The table below lists the mean nearest-neighbour distance, electron affinity and surface energy of 7 films that contain carbon, as calculated with PBE in GPAW.

| crystal | crystal structure | film | mean nearest-neighbour distance (Å) | electron affinity (eV) | surface energy (J/m²) |
|---|---|---|---|---|---|
| Si2C(100) | Imm2 | 6.4 Å | 1.9225 | 4.9 | 1.56 |
| SiSnC2(11-20) | R3m | 8.4 Å | 1.9266 | 4.7 | 1.85 |
| Si3C(100) | Fmm2 | 6.8 Å | 1.8793 | 4.3 | 1.22 |
| Ge3C(11-20) | R3m | 7.3 Å | 2.1067 | 4.2 | 0.57 |
| Si2GeC(11-20) | R3m | 3.5 Å | 1.9436 | 4.2 | 0.42 |
| Al2TeC(11-20) | R3m | 7.3 Å | 2.1014 | 3.9 | 0.46 |
| Rb2PtC2(11-20) | P-3m1 | 11.0 Å | 2.1039 | 1.3 | 0.29 |

The surface energy is highest for SiSnC2(11-20), which reaches 1.85 J/m², and lowest for Rb2PtC2(11-20), which has 0.29 J/m². On the whole, crystals with a higher surface energy also have a larger electron affinity.

The tendency does not hold in every case. Compare SiSnC2(11-20) and Si2C(100): the former has the higher surface energy (1.85 J/m² against 1.56 J/m²), but its electron affinity is smaller (4.7 eV against 4.9 eV). If we separate the 4 crystals that contain silicon from the rest, we find a mean surface energy of 1.26 J/m² for them and of 0.44 J/m² for the others.